Calculated band gap and electron affinity for films that contain selenium

Entries: 6 films that contain selenium. Columns: band gap and electron affinity, as calculated with HSEsol in VASP. Relaxation was done separately, with HSE06, ahead of these calculations.

| crystal | crystal structure | film | band gap (eV) | electron affinity (eV) |
|---|---|---|---|---|
| MgSnPbSe3(11-20) | P3m1 | 8.3 Å | 1.87 | 3.35 |
| Pb3TeSe2(110) | P2/m | 7.6 Å | 1.19 | 4.07 |
| Sr5TeSe4(001) | I4/m | 12.6 Å | 2.93 | 2.16 |
| Mg2Zn2HgSe5(100) | I-4m2 | 8.3 Å | 2.21 | 3.92 |
| Cd4HgTe4Se(100) | Imm2 | 4.5 Å | 2.51 | 3.41 |
| Mg6Se5S(010) | C2/m | 5.7 Å | 0.97 | 4.14 |

The electron affinity tends to fall as the band gap rises, with some exceptions. Mg2Zn2HgSe5(100) and MgSnPbSe3(11-20) run against this: Mg2Zn2HgSe5(100) has the larger band gap (2.21 eV against 1.87 eV), yet its electron affinity is larger, 3.92 eV against 3.35 eV. The electron affinity ranges from 2.16 eV for Sr5TeSe4(001) to 4.14 eV for Mg6Se5S(010).